We computed the minimum direct gaps of 11 crystals of space group P2_1/m with GLLB-SC in GPAW 26.7.0. The values are listed below. Before these calculations, the structures were relaxed with a different method, PBEsol. The column with the mean atomic mass contains no calculated values. These follow from the formula of each crystal.

\begin{tabular}{lrr}
\hline
crystal & minimum direct gap (eV) & mean atomic mass (u) \\
\hline
ZrHfSe4 & 1.71 & 97.60 \\
ZrHfO4 & 7.57 & 55.62 \\
CaPbF4 & 8.04 & 53.88 \\
GeSn2N4 & 1.76 & 52.30 \\
BaCSNCl & 6.45 & 46.17 \\
ZrTiS4 & 1.23 & 44.56 \\
BaZrAl2O6 & 5.42 & 37.85 \\
ZrTiO4 & 5.58 & 33.85 \\
RbSO2F & 6.71 & 33.70 \\
Ge2SiN4 & 4.73 & 32.77 \\
KHS & 6.68 & 24.06 \\
\hline
\end{tabular}

The mean atomic mass does not follow the minimum direct gap in any obvious way here. Of all entries, CaPbF4 shows the largest minimum direct gap, at 8.04 eV, while ZrTiS4 shows the smallest minimum direct gap, at 1.23 eV.